## Calculated minimum direct gaps for crystals of space group Amm2

Using VASP with PBE0, the minimum direct gaps of 13 crystals of space group Amm2 were calculated, and they are listed in the following table. The calculations used crystal structures that had been relaxed beforehand with r2SCAN. The mean atomic mass is taken from the formula, so it is not an output of the calculations.

| crystal | minimum direct gap (eV) | mean atomic mass (u) |
|---|---|---|
| Ga3InSb4 | 0.23 | 101.4 |
| Ga4SbP3 | 1.59 | 61.7 |
| SnH5CI3N2 | 2.04 | 45.4 |
| YScAlN3 | 2.27 | 33.8 |
| TiSnO3 | 3.57 | 42.9 |
| Ta2NbTl3B2O12 | 3.87 | 64.1 |
| BaCaTi2O6 | 4.58 | 36.9 |
| KScSn2O6 | 4.62 | 41.7 |
| SrCaTi2O6 | 4.65 | 31.9 |
| Ba2TiSnO6 | 4.90 | 53.7 |
| Sr2HfTiO6 | 5.18 | 49.8 |
| Ba2HfTiO6 | 5.27 | 59.7 |
| BaCaHf2O6 | 6.40 | 63.0 |

The minimum direct gap of BaCaHf2O6, 6.40 eV, is the largest value in the table, and that of Ga3InSb4, 0.23 eV, is the smallest. In this table, the mean atomic mass and the minimum direct gap show no clear relation.